Using the unnamed code, we computed the effective electron mass and minimum optical phonon frequency of 8 crystals of space group P4/mmm at the PBE level. The results are listed in the table.

\begin{tabular}{lrr}
\hline
crystal & electron mass (mₑ) & min. optical phonon at Γ (cm⁻¹) \\
\hline
Ca3PbF8 & 1.39 & 58.80 \\
ZrTi2Pb3O9 & 0.77 & -232.43 \\
La2YAl3O9 & 0.56 & -92.17 \\
Ba2SrZr3O9 & 0.51 & -42.83 \\
LiHf2BiO6 & 0.45 & -233.33 \\
Na2Si2O5 & 0.40 & 73.82 \\
Ba2ZrSnO6 & 0.30 & 79.60 \\
SrZnSn2O6 & 0.21 & -208.39 \\
\hline
\end{tabular}

Of all entries, the minimum optical phonon frequency is highest for Ba2ZrSnO6, at 79.60 cm⁻¹, and lowest for LiHf2BiO6, at -233.33 cm⁻¹. Across the crystals listed, the effective electron mass gives no reliable indication of the minimum optical phonon frequency. In the table of phonon frequencies, negative entries denote imaginary frequencies, which indicate that the structure is not stable in this form. Whether all of these crystals can actually be made is not something these calculations can show, and some are known only on paper.